The table lists distance to the site's neighbours and change in volume per atom for 8 point defects in crystals that contain scandium. All values were calculated with PET-OMAD-S in UPET 0.3.1.

| crystal | crystal structure | defect | mean distance to neighbours (Å) | change in volume (%) |
|---|---|---|---|---|
| ScAl2N3 | Immm | Sn-doped, cell of 30 atoms | 2.173 | 3.0 |
| ScTaC2 | R-3m | W-doped, cell of 28 atoms | 2.182 | −0.8 |
| Sc4Ga2InN7 | I4mm | 7.14% O | 2.289 | 0.2 |
| Sc3InN4 | P2/c | 16.7% Ca | 2.342 | 3.5 |
| Sc3GaN4 | R-3m | 6.25% S | 2.376 | 3.6 |
| Sc2C | CdI2 type | 5.56% Ge | 2.544 | 2.0 |
| Ca2Sc2P2C | P-6m2 | 12.5% Ge | 2.804 | 1.1 |
| Sc9ZrIn2 | P4/mmm | 11.1% Hf | 3.125 | −0.9 |

At 3.6 %, Sc3GaN4 with 6.25% S has the largest change in volume per atom in the table. At the other end stands Sc9ZrIn2 with 11.1% Hf, with −0.9 %. Sorting the table by the distance to the site's neighbours does not bring the changes in volume per atom into any clear order. Crystals that contain nitrogen number 4. Their change in volume per atom averages 2.6 %. The rest average 0.3 %. For Sn-doped ScAl2N3 the distance to the site's neighbours is 2.173 Å, close to the 2.182 Å of W-doped ScTaC2. The change in volume per atom of Sn-doped ScAl2N3, 3.0 %, differs clearly from the −0.8 % of W-doped ScTaC2.